Calculated volume per atom and density for a set of crystals of two elements

The following table reports calculated values of the volume per atom and density for 10 crystals of two elements, obtained at the PBE level in VASP. Mean atomic masses are included for reference and follow from the formulas rather than from any calculation.

| crystal | structure | volume per atom (Å³) | density (g/cm³) | mean atomic mass (u) |
|---|---|---|---|---|
| B2C | P-3m1 | 6.26 | 2.97 | 11.21 |
| Si4C | I4/m | 12.44 | 3.32 | 24.87 |
| RuSi5 | F-43m | 14.46 | 4.62 | 40.25 |
| Si6Sn | P6/m | 17.27 | 3.94 | 41.03 |
| Al2Ga | P6/mmm | 18.10 | 3.78 | 41.23 |
| Si3Se2 | R-3c | 28.66 | 2.81 | 48.44 |
| LaH | Immm | 18.23 | 6.37 | 69.96 |
| CuAs3 | Cu3Au type | 17.79 | 6.73 | 72.08 |
| Nb3Cd | P6_3/mmc | 18.73 | 8.67 | 97.78 |
| Hf5F | P6/mmm | 21.04 | 11.99 | 151.91 |

Taken together, the entries show the mean atomic mass growing with the volume per atom in most cases, so that a larger volume per atom mostly goes with a higher mean atomic mass. One pair that goes against it is Si3Se2 and CuAs3. Although Si3Se2 has the larger volume per atom, 28.66 Å³ compared with 17.79 Å³, its mean atomic mass of 48.44 u is lower than the 72.08 u of CuAs3. B2C has the smallest volume per atom in the table, 6.26 Å³, whereas that of Si3Se2, 28.66 Å³, is the largest.